The table below lists the work function, density of states near the Fermi level and surface energy of 7 films with (010) faces, all calculated with PBE in GPAW.

\begin{tabular}{lrrrrr}
\hline
crystal & crystal structure & film & work function (eV) & DOS within 0.2 eV of the Fermi level (states/eV per atom) & surface energy (J/m²) \\
\hline
CoNiB2(010) & Amm2 & 8.8 Å & 4.9 & 0.532 & 2.720 \\
W2SiGe3(010) & Amm2 & 4.7 Å & 4.7 & 0.621 & 1.629 \\
GaPd2(010) & Pnma & 6.2 Å & 4.6 & 0.446 & 1.341 \\
W2MoSi3Ge3(010) & Cm & 7.0 Å & 4.3 & 0.743 & 1.890 \\
CoCuAg(010) & P2\_1/m & 6.7 Å & 4.2 & 0.819 & 1.466 \\
Nb3CN2(010) & Immm & 6.6 Å & 3.2 & 0.635 & 1.426 \\
Ba2AlAs(010) & Amm2 & 10.2 Å & 2.7 & 0.901 & 0.603 \\
\hline
\end{tabular}

Of the crystals in the table, CoNiB2(010) has the highest surface energy (2.720 J/m²) and Ba2AlAs(010) the lowest surface energy (0.603 J/m²). The work function and the surface energy mostly move together in this table, with a larger work function usually meaning a higher surface energy. An example that does not fit is GaPd2(010), whose work function of 4.6 eV is larger than the 4.2 eV of CoCuAg(010), while its surface energy, at 1.341 J/m², is lower than the 1.466 J/m² of CoCuAg(010).